Below are 7 crystals that contain silicon. The minimum direct gaps shown for them are revPBE results from SIESTA 5.4.2. The geometries were fixed in advance. They had been relaxed with r2SCAN. The mean atomic mass needs no calculation of this kind. You can read it off the formula.

| crystal | structure | minimum direct gap (eV) | mean atomic mass (u) |
|---|---|---|---|
| Si5Ge7P16 | P1 | 0.4 | 41 |
| Si7SnC8 | R3m | 2.2 | 26 |
| Si5Ge7N16 | P1 | 3.6 | 31 |
| Na2ZnSiO4 | Pc | 3.8 | 25 |
| Si9Ge | I-4 | 1.3 | 33 |
| Si9C | I-4 | 1.2 | 26 |
| Si9Sn | I-4 | 1.3 | 37 |

In the table, Na2ZnSiO4 has the largest minimum direct gap. That value is 3.8 eV. At the other end sits Si5Ge7P16, with 0.4 eV. Now compare the minimum direct gap with the mean atomic mass. Crystals whose minimum direct gap is larger mostly have a lower mean atomic mass. This is a tendency, not a strict rule. Si5Ge7N16 and Si9C break the pattern. The minimum direct gap of Si5Ge7N16 is larger: 3.6 eV against 1.2 eV. But its mean atomic mass is higher: 31 u against 26 u.